For 11 phosphorus-doped crystals we calculated the change in volume per atom and density of states near the Fermi level with PBEsol in the unnamed code, and the results are in the table below.

| crystal | crystal structure | defect | change in volume (%) | DOS within 0.4 eV of the Fermi level (states/eV per atom) |
|---|---|---|---|---|
| RbCd4As3 | R-3m | P-doped, cell of 32 atoms | −0.6 | 0.1 |
| Ge7SnC4 | Cm | P-doped, cell of 36 atoms | −0.4 | 0.2 |
| Hf3CN2 | Immm | P-doped, cell of 30 atoms | 2.9 | 0.3 |
| PtTeS | Cm | P-doped, cell of 36 atoms | −1.5 | 0.3 |
| ThGeTe | I4/mmm | P-doped, cell of 30 atoms | −1.3 | 0.3 |
| BaZnPdSb2 | P4/nmm | P-doped, cell of 30 atoms | −1.7 | 0.3 |
| ZrAs | P6_3/mmc | P-doped, cell of 32 atoms | −0.6 | 0.3 |
| Ta2NbC3 | Immm | P-doped, cell of 30 atoms | 3.0 | 0.3 |
| Cu3SbSe4 | I-42m | P-doped, cell of 32 atoms | −2.4 | 0.3 |
| Ag3BiTe4 | C2/m | P-doped, cell of 24 atoms | −3.3 | 0.5 |
| Pd4S | P-42_1c | P-doped, cell of 40 atoms | −0.1 | 0.6 |

P-doped Ta2NbC3 comes out with the largest change in volume per atom, at 3.0 %, while P-doped Ag3BiTe4 has the smallest change in volume per atom, at −3.3 %. We see no clear connection between the change in volume per atom and the density of states near the Fermi level here. The 3 crystals that contain carbon have a mean change in volume per atom of 1.8 %, the others one of −1.4 %.